**Crystals that contain titanium: band gap, Young's modulus and longitudinal speed of sound**

For each of 12 crystals that contain titanium, band gap, Young's modulus and longitudinal speed of sound are given. These were obtained with r2SCAN+rVV10, run in the unnamed code.

```
crystal     structure  band gap (eV)  Young's modulus (GPa)  longitudinal speed of sound (km/s)
TiC         rock salt           0.00                    473                               10.36
ZrTiSnPbO6        R3m           2.29                    128                                5.36
TiCo        CsCl type           0.00                    231                                6.53
Ba2TiPbO6       Fm-3m           2.05                    232                                6.13
HfTiPb2O6        P4mm           2.85                    150                                4.79
MgTiO3            R3c           3.89                    237                                8.79
Ti4CN3          Pm-3m           0.00                    533                               10.54
Ba2TiPbO6        P4mm           1.52                    203                                5.76
Ti2CN          P4/mmm           0.00                    514                               10.49
TiSnPb2O6        P4mm           2.79                    167                                5.08
Ti4C3N          Pm-3m           0.00                    508                               10.52
ZrTiSn2O6         R3m           2.32                    121                                5.66
```

A higher Young's modulus mostly goes with a higher longitudinal speed of sound here. The trend is not followed by HfTiPb2O6 and ZrTiSn2O6. The Young's modulus of HfTiPb2O6 is higher (150 GPa, against 121 GPa for ZrTiSn2O6), while the longitudinal speed of sound of HfTiPb2O6, at 4.79 km/s, is lower than the 5.66 km/s of ZrTiSn2O6.